Crystals of space group R-3m compared by formation energy, volume per atom and density

For 14 crystals of space group R-3m, formation energy, volume per atom and density were calculated with PBEsol in CP2K and are tabulated below.

| crystal | formation energy (eV/atom) | volume per atom (Å³) | density (g/cm³) |
|---|---|---|---|
| LiCoO2 | −1.56 | 7.95 | 5.11 |
| CoAgO2 | −0.72 | 10.51 | 7.85 |
| CaTa4Sn3O14 | −2.58 | 13.41 | 7.56 |
| MgZr4O8 | −2.96 | 13.86 | 4.77 |
| CoIrRu2Si8 | −0.40 | 14.47 | 6.49 |
| NbCu | 0.25 | 15.01 | 8.65 |
| ZnHgSe2 | −0.22 | 20.84 | 8.45 |
| Au2ICl | 0.12 | 23.03 | 10.03 |
| CaPbS2 | −1.36 | 24.71 | 5.23 |
| Ba2NCl | −1.46 | 27.79 | 4.84 |
| Pb2SeS | −0.57 | 28.11 | 7.76 |
| Sb3As | 0.03 | 29.04 | 6.29 |
| Rb4Au7Sn2 | −0.24 | 30.49 | 8.20 |
| Cs4GeSnCl12 | −1.56 | 30.96 | 3.42 |

Where the density is higher, the formation energy is usually higher too. Counter to this, the formation energy of CoAgO2 (−0.72 eV/atom) is lower than that of Sb3As (0.03 eV/atom), although CoAgO2 has the higher density (7.85 g/cm³ against 6.29 g/cm³). Likewise, the higher density of CaTa4Sn3O14 relative to CaPbS2 (7.56 g/cm³ vs. 5.23 g/cm³) coincides with a lower formation energy (−2.58 eV/atom vs. −1.36 eV/atom). Similar density (4.77 g/cm³ for MgZr4O8, 4.84 g/cm³ for Ba2NCl) does not imply similar formation energy here: −2.96 eV/atom against −1.46 eV/atom. The mean formation energy is −1.96 eV/atom for the 4 crystals that contain oxygen and −0.54 eV/atom for all others. Among these crystals, NbCu shows the highest formation energy and MgZr4O8 the lowest, with 0.25 eV/atom and −2.96 eV/atom.

Calculations of this kind cannot confirm that every crystal here can be made. Some exist only on paper.